## Crystals that contain antimony: band gaps

We calculated the band gaps of 9 crystals that contain antimony with PBE+D3(BJ). The calculations were run in VASP. The results are in the table. Before these calculations, the structures had been relaxed with a different method, r2SCAN. The mean atomic mass is not a calculated result. It follows from the formula.

| crystal | structure | band gap (eV) | mean atomic mass (u) |
|---|---|---|---|
| Al5SbAs3P | R3m | 0.49 | 51.2 |
| In5Sb2P3 | R3m | 0.00 | 91.1 |
| AlGa2Sb2As | Imm2 | 0.19 | 80.8 |
| In5Sb2AsP2 | Cm | 0.00 | 95.4 |
| AlGa4Sb5 | Imm2 | 0.24 | 91.5 |
| In3SbAsP | Cm | 0.00 | 95.4 |
| CdSbS2Br | C2/m | 1.55 | 75.6 |
| NaSb | P2_1/c | 0.39 | 72.4 |
| AlGa2InSb4 | R3m | 0.00 | 96.0 |

There is a trend in the table. Crystals with a larger band gap tend to have a lower mean atomic mass. AlGa4Sb5 does not fit the trend when compared with In5Sb2P3. It has the larger band gap of the two (0.24 eV and 0.00 eV). However, its mean atomic mass is higher (91.5 u and 91.1 u).